**Density and mean nearest-neighbour distance for crystals of three elements**

We calculated the density and mean nearest-neighbour distance of 16 crystals of three elements. The method was PET-OMat-S+D3(BJ), and the program was UPET 0.3.1. The results are in the table. We did not calculate the mean atomic mass. We read it off the chemical formula.

```json
[
  {"crystal": "Zn4TeS3", "structure": "P-4m2", "density (g/cm³)": 4.7, "mean nearest-neighbour distance (Å)": 2.38, "mean atomic mass (u)": 60.66},
  {"crystal": "TiPb9O11", "structure": "P4", "density (g/cm³)": 9.0, "mean nearest-neighbour distance (Å)": 2.21, "mean atomic mass (u)": 99.46},
  {"crystal": "ZrHfSe4", "structure": "P2_1/m", "density (g/cm³)": 6.7, "mean nearest-neighbour distance (Å)": 2.67, "mean atomic mass (u)": 97.60},
  {"crystal": "Na3Cu5O4", "structure": "Cm", "density (g/cm³)": 4.6, "mean nearest-neighbour distance (Å)": 1.94, "mean atomic mass (u)": 37.56},
  {"crystal": "AlB7N8", "structure": "Imm2", "density (g/cm³)": 2.4, "mean nearest-neighbour distance (Å)": 1.48, "mean atomic mass (u)": 13.42},
  {"crystal": "Ga4SbAs3", "structure": "Pm", "density (g/cm³)": 5.3, "mean nearest-neighbour distance (Å)": 2.48, "mean atomic mass (u)": 78.18},
  {"crystal": "MgAl2S4", "structure": "Pnma", "density (g/cm³)": 2.6, "mean nearest-neighbour distance (Å)": 2.31, "mean atomic mass (u)": 29.50},
  {"crystal": "ScGaO3", "structure": "R3c", "density (g/cm³)": 5.0, "mean nearest-neighbour distance (Å)": 1.97, "mean atomic mass (u)": 32.54},
  {"crystal": "Cs5Sr2Bi3", "structure": "I4/mmm", "density (g/cm³)": 4.8, "mean nearest-neighbour distance (Å)": 3.77, "mean atomic mass (u)": 146.67},
  {"crystal": "Zn5Se2S3", "structure": "R3m", "density (g/cm³)": 4.7, "mean nearest-neighbour distance (Å)": 2.35, "mean atomic mass (u)": 58.10},
  {"crystal": "Mg2SiO4", "structure": "spinel", "density (g/cm³)": 3.5, "mean nearest-neighbour distance (Å)": 1.79, "mean atomic mass (u)": 20.10},
  {"crystal": "Al3InAs4", "structure": "Cm", "density (g/cm³)": 4.3, "mean nearest-neighbour distance (Å)": 2.47, "mean atomic mass (u)": 61.93},
  {"crystal": "YAgSe2", "structure": "P2_12_12_1", "density (g/cm³)": 6.2, "mean nearest-neighbour distance (Å)": 2.72, "mean atomic mass (u)": 88.68},
  {"crystal": "NaLi3F4", "structure": "Pm-3m", "density (g/cm³)": 2.7, "mean nearest-neighbour distance (Å)": 2.11, "mean atomic mass (u)": 14.98},
  {"crystal": "NaInS2", "structure": "R-3m", "density (g/cm³)": 4.1, "mean nearest-neighbour distance (Å)": 2.69, "mean atomic mass (u)": 50.48},
  {"crystal": "BiSb3Se6", "structure": "R3m", "density (g/cm³)": 6.5, "mean nearest-neighbour distance (Å)": 2.85, "mean atomic mass (u)": 104.81}
]
```

Mean atomic mass and density tended to rise together. A higher mean atomic mass usually came with a higher density. The tendency failed for Al3InAs4 and ScGaO3. Al3InAs4 had a higher mean atomic mass (61.93 u against 32.54 u). But its density of 4.3 g/cm³ was lower than the 5.0 g/cm³ of ScGaO3. The atoms of Al3InAs4 were heavier, yet Al3InAs4 was the less dense crystal. Its atoms took up more room: 24.062 Å³ per atom against 10.795 Å³ for ScGaO3. Density is mean atomic mass over volume per atom. The extra room more than made up for the mass. The same happened with Cs5Sr2Bi3 and ZrHfSe4. Cs5Sr2Bi3 had a higher mean atomic mass (146.67 u for Cs5Sr2Bi3, 97.60 u for ZrHfSe4). But its density was lower, at 4.8 g/cm³ compared with 6.7 g/cm³. The volume per atom of Cs5Sr2Bi3 was 50.256 Å³. For ZrHfSe4 it was 24.309 Å³. That difference explained the result. Cs5Sr2Bi3 had the heavier atoms but was still the less dense of the two, because density is mass per atom over volume per atom. Among the crystals that contain aluminium, 3 in all, the density averaged 3.1 g/cm³. The remaining crystals averaged 5.2 g/cm³. TiPb9O11 had the highest density in the table, 9.0 g/cm³. AlB7N8 had the lowest, 2.4 g/cm³.